# Elastic constant C33 and formation energy of crystals of space group P-6m2 that contain palladium

This table holds elastic constant C33 and formation energy for 11 crystals of space group P-6m2 that contain palladium, each obtained from SevenNet-l3i5 calculations run in SevenNet.

```
crystal     C33 (GPa)  formation energy (eV/atom)
PdIrRe6           584                      −0.146
Co5Pd             362                       0.015
Ni2Pd             343                       0.070
CoPd2RuGe2        325                      −0.206
Pd2IrRuGe2        316                      −0.188
PdPt5             287                       0.014
HfPd4Ge           212                      −0.621
TiPd4Ge           189                      −0.555
Ti6PdIr           175                      −0.410
Pd8SiGe3          169                      −0.487
EuAl9PdRh          74                      −0.499
```

- The elastic constant C33 and the formation energy tend to increase together across the table.
- HfPd4Ge and Pd8SiGe3 go against this: HfPd4Ge has the higher elastic constant C33 (212 GPa against 169 GPa), yet its formation energy is lower, −0.621 eV/atom against −0.487 eV/atom.
- The formation energy is highest for Ni2Pd at 0.070 eV/atom and lowest for HfPd4Ge at −0.621 eV/atom.
- Averaged over the 5 crystals that contain germanium, the formation energy is −0.411 eV/atom. The remaining entries average −0.159 eV/atom.